Below are defect formation energy, maximum shift of a host atom, outward shift of the neighbours and gap between filled and empty levels for 11 point defects in crystals that contain oxygen. All numbers come from our own r2SCAN calculations in VASP 6.6.1.

```
crystal    crystal structure                                      defect  defect formation energy (eV)  max. shift of a host atom (Å)  mean outward shift of neighbours (Å)  gap between filled and empty levels (eV)
LaAlO3                I4/mcm                Al vacancy, cell of 39 atoms                         13.29                            0.2                                  0.12                                       0.0
MnH4Cl2O2               C2/m                 H vacancy, cell of 35 atoms                          1.65                            0.4                                  0.11                                       0.7
LaYO3                   P3m1                La vacancy, cell of 29 atoms                         13.57                            0.6                                  0.31                                       0.0
Na3ClO                 Pm-3m                Na vacancy, cell of 34 atoms                          2.80                            0.5                                  0.04                                       0.1
Zn2Sn3O8              P6_3mc                Sn vacancy, cell of 25 atoms                         10.41                            0.6                                  0.11                                       0.2
CuBiSeO               P4/nmm                Bi vacancy, cell of 31 atoms                          1.08                            0.2                                  0.19                                       0.0
HfSiO4              I4_1/amd                Hf vacancy, cell of 35 atoms                         19.57                            0.2                                  0.13                                       0.0
TiO2                P6_3/mmc   O vacancy (site 2 of 2), cell of 35 atoms                          1.39                            0.2                                 -0.19                                       1.1
Si2GeSnO8               Cmm2  Si vacancy (site 1 of 2), cell of 23 atoms                         14.55                            0.2                                  0.13                                       0.0
BiSbO4                  C2/c         Sb-on-Bi antisite, cell of 36 atoms                         -0.08                            0.1                                 -0.02                                       3.1
Ta2O5                   C2/c   O vacancy (site 2 of 3), cell of 27 atoms                          2.35                            0.2                                 -0.06                                       0.6
```

The table shows the gap between filled and empty levels mostly running against the outward shift of the neighbours: larger outward shift of the neighbours, smaller gap between filled and empty levels. The H vacancy in MnH4Cl2O2 and the Na vacancy in Na3ClO do not fit the tendency. With the larger outward shift of the neighbours (0.11 Å against 0.04 Å), the H vacancy in MnH4Cl2O2 still has the larger gap between filled and empty levels (0.7 eV against 0.1 eV).

We treat the defects as neutral and take their energies for atoms exchanged with the pure elements.